The table below lists the band gap, mean nearest-neighbour distance and density of 8 crystals of space group I-4m2, all calculated with vdW-DF-cx in SIESTA 5.4.2. These results do not tell us which of the crystals can be made. Some of them have only ever existed on paper.

<table>
<tr><th>crystal</th><th>band gap (eV)</th><th>mean nearest-neighbour distance (Å)</th><th>density (g/cm³)</th></tr>
<tr><td>Y2AsPO8</td><td>3.897</td><td>1.75</td><td>4.52</td></tr>
<tr><td>HfBN2Cl</td><td>2.818</td><td>1.80</td><td>6.26</td></tr>
<tr><td>Ge2C</td><td>0.000</td><td>2.12</td><td>5.60</td></tr>
<tr><td>Y2AsPSe8</td><td>0.000</td><td>2.46</td><td>4.43</td></tr>
<tr><td>La2H2C</td><td>0.000</td><td>2.40</td><td>3.83</td></tr>
<tr><td>Y2AsPS8</td><td>0.000</td><td>2.27</td><td>3.11</td></tr>
<tr><td>GeBiSbS4</td><td>0.000</td><td>2.74</td><td>5.25</td></tr>
<tr><td>Ge5C</td><td>0.000</td><td>2.30</td><td>5.30</td></tr>
</table>

The largest mean nearest-neighbour distance belongs to GeBiSbS4, at 2.74 Å. At the other end sits Y2AsPO8, whose mean nearest-neighbour distance of 1.75 Å is the smallest in the table. Next, compare mean nearest-neighbour distance and band gap. In this table, a larger mean nearest-neighbour distance usually goes along with a smaller band gap.